# Calculated lattice parameter a, maximum zone-centre phonon frequency without LO shift and bulk modulus of crystals of space group P-3m1 that contain sulfur

In a series of SIESTA 5.4.2 calculations with LDA, the lattice parameter a, maximum zone-centre phonon frequency without LO shift and bulk modulus were determined for 11 crystals of space group P-3m1 that contain sulfur, and the table summarizes the outcome.

| crystal | a (Å) | max. phonon at Γ, no LO shift (cm⁻¹) | bulk modulus (GPa) |
|---|---|---|---|
| ReSeS | 3.120 | 383.71 | 63 |
| PtSn2S6 | 3.637 | 353.95 | 50 |
| K2BaS2 | 4.739 | 210.66 | 35 |
| PtSnS4 | 3.605 | 349.36 | 59 |
| Ge3SeS2 | 3.839 | 262.79 | 74 |
| ZrTiS4 | 3.474 | 370.29 | 46 |
| BaNa2S2 | 4.498 | 229.12 | 42 |
| Ga2Ge2S5 | 3.614 | 322.32 | 55 |
| Pb3SeS2 | 4.207 | 234.85 | 62 |
| In2SeS | 3.925 | 283.58 | 33 |
| HfTiS4 | 3.451 | 365.86 | 44 |

On the whole, the maximum zone-centre phonon frequency without LO shift is lower where the lattice parameter a is larger, even if not every pair of crystals follows this pattern. Not all crystals follow the trend, as PtSn2S6 and PtSnS4 show. The lattice parameter a is larger for PtSn2S6 (3.637 Å versus 3.605 Å), but the maximum zone-centre phonon frequency without LO shift of PtSn2S6, 353.95 cm⁻¹, is higher than that of PtSnS4, 349.36 cm⁻¹. Within the table, ReSeS has the highest maximum zone-centre phonon frequency without LO shift, at 383.71 cm⁻¹, while K2BaS2 has the lowest, at 210.66 cm⁻¹.